### Band gaps of crystals of space group Amm2

In the following table, 11 crystals of space group Amm2 are compared by their band gaps. These values come from calculations with MS2 in GPAW 26.7.0. For the relaxation of the crystal structures, PBE was used, a different method from the one behind these values. The column with the mean atomic mass follows from the formula alone and is not a calculated result.

| crystal | mean atomic mass (u) | band gap (eV) |
|---|---|---|
| TiGeO3 | 33.70 | 2.30 |
| BaTiO3 | 46.64 | 2.72 |
| Al3GaSbAs2P | 56.66 | 0.96 |
| PbTiO3 | 60.61 | 2.41 |
| Ga4SbP3 | 61.70 | 0.25 |
| Ga4As3P | 66.83 | 0.91 |
| ZrTiGe2 | 71.09 | 0.00 |
| Ga4BiP3 | 72.60 | 0.00 |
| In4As3P | 89.38 | 0.00 |
| In4SbAs2P | 95.23 | 0.00 |
| Ta2Co3Mo3 | 103.32 | 0.00 |

Although the mean atomic mass of PbTiO3 (60.61 u) is almost equal to that of Ga4SbP3 (61.70 u), the band gap differs clearly: 2.41 eV against 0.25 eV. When the crystals are compared, those with a higher mean atomic mass usually show a smaller band gap, though there may be exceptions.

BaTiO3 departs from this tendency: its mean atomic mass is higher than that of TiGeO3 (46.64 u against 33.70 u), yet its band gap is larger (2.72 eV against 2.30 eV). If the table is split, the 3 crystals that contain oxygen give a mean band gap of 2.48 eV, and the remaining crystals give 0.27 eV.